**Crystals of the Cu3Au type that contain rhodium, volume per atom and formation energy**

Table of volume per atom and formation energy for 6 crystals of the Cu3Au type that contain rhodium. The calculations were done in SevenNet with SevenNet-0. The mean atomic mass is not a calculated result. It follows directly from the formula.

| crystal | mean atomic mass (u) | volume per atom (Å³) | formation energy (eV/atom) |
|---|---|---|---|
| ZrRh3 | 100 | 15.733 | -0.6934 |
| CrRh3 | 90 | 13.821 | -0.1494 |
| Ni3Rh | 70 | 11.799 | 0.0639 |
| CoRh3 | 92 | 13.396 | 0.0421 |
| TaRh3 | 122 | 14.878 | -0.6081 |
| HfRh3 | 122 | 15.468 | -0.7840 |

The volume per atom of ZrRh3 is largest in the table at 15.733 Å³, while that of Ni3Rh is smallest at 11.799 Å³. There is a general tendency for a higher formation energy to come with a smaller volume per atom. ZrRh3 and HfRh3 don't fit this. The formation energy of ZrRh3 is higher (-0.6934 eV/atom vs. -0.7840 eV/atom), but its volume per atom of 15.733 Å³ is larger than the 15.468 Å³ of HfRh3.